In this exercise we look at 10 crystals that contain lithium. Their effective electron mass, band gap and effective hole mass were calculated with TASK, using GPAW, and are listed in the table. Before these calculations, the structures had been relaxed with another method, r2SCAN. The mean atomic mass is not a result of the calculations. It follows directly from the formula.

| crystal | structure | mean atomic mass (u) | electron mass (mₑ) | band gap (eV) | hole mass (mₑ) |
|---|---|---|---|---|---|
| LiGaSe2 | I-42d | 59 | 0.4 | 3.6 | 0.579 |
| Li2Ga2Se3S | C2 | 53 | 0.5 | 3.8 | 0.618 |
| LiMgSb | P6_3mc | 51 | 0.4 | 2.3 | 0.395 |
| LiScAg2Cl6 | Fm-3m | 48 | 0.5 | 3.8 | 1.390 |
| Li2Te | antifluorite | 47 | 0.3 | 4.0 | 0.576 |
| LiGaSeS | I2_12_12_1 | 47 | 0.5 | 4.1 | 0.658 |
| Li2Ga2SeS3 | C2 | 41 | 0.6 | 4.4 | 0.696 |
| LiMg2InS4 | I-42m | 37 | 0.5 | 4.4 | 0.814 |
| LiCl | rock salt | 21 | 0.5 | 9.5 | 1.239 |
| LiCNO | R3m | 12 | 2.1 | 7.1 | 2.318 |

In most cases, a crystal with a larger effective hole mass also has a larger effective electron mass. Compare LiScAg2Cl6 with Li2Ga2SeS3. The effective hole mass of LiScAg2Cl6 is larger (1.390 mₑ against 0.696 mₑ), while its effective electron mass is smaller (0.5 mₑ against 0.6 mₑ). For the effective hole mass, the extremes are LiCNO at 2.318 mₑ and LiMgSb at 0.395 mₑ.